Volume per atom and maximum zone-centre phonon frequency without LO shift for a set of crystals that contain yttrium

The table below gives the calculated volume per atom and maximum zone-centre phonon frequency without LO shift of 10 crystals that contain yttrium, obtained with SevenNet-l3i5 in SevenNet 0.13.0.

```
crystal            volume per atom (Å³)  max. phonon at Γ, no LO shift (cm⁻¹)
Y6Al2C (Fm-3m)                   25.319                                399.01
YP (rock salt)                   22.877                                217.88
YGaPt2 (P6_3/mmc)                19.089                                162.27
La2YAu3O6 (C2/m)                 18.853                                607.10
YScAlN3 (P2_1)                   13.990                                691.10
Y6ScGaN8 (C2/m)                  13.808                                577.68
YAl2GaN4 (P-42m)                 12.874                                696.35
YAlO3 (R3)                       12.424                                640.82
YTiTa2O8 (C2)                    11.919                                751.41
LaYAl2O6 (Fm-3m)                 10.699                                770.34
```

In most cases a crystal with a larger volume per atom has a lower maximum zone-centre phonon frequency without LO shift. Not every pair fits. Y6Al2C has a volume per atom of 25.319 Å³ and YGaPt2 one of 19.089 Å³, yet the maximum zone-centre phonon frequency without LO shift of Y6Al2C (399.01 cm⁻¹) is higher than that of YGaPt2 (162.27 cm⁻¹). Of these crystals, Y6Al2C has the largest volume per atom, at 25.319 Å³, whilst LaYAl2O6 has the smallest volume per atom, at 10.699 Å³. YGaPt2 and La2YAu3O6 are close in volume per atom, 19.089 Å³ against 18.853 Å³, but not in maximum zone-centre phonon frequency without LO shift, 162.27 cm⁻¹ against 607.10 cm⁻¹.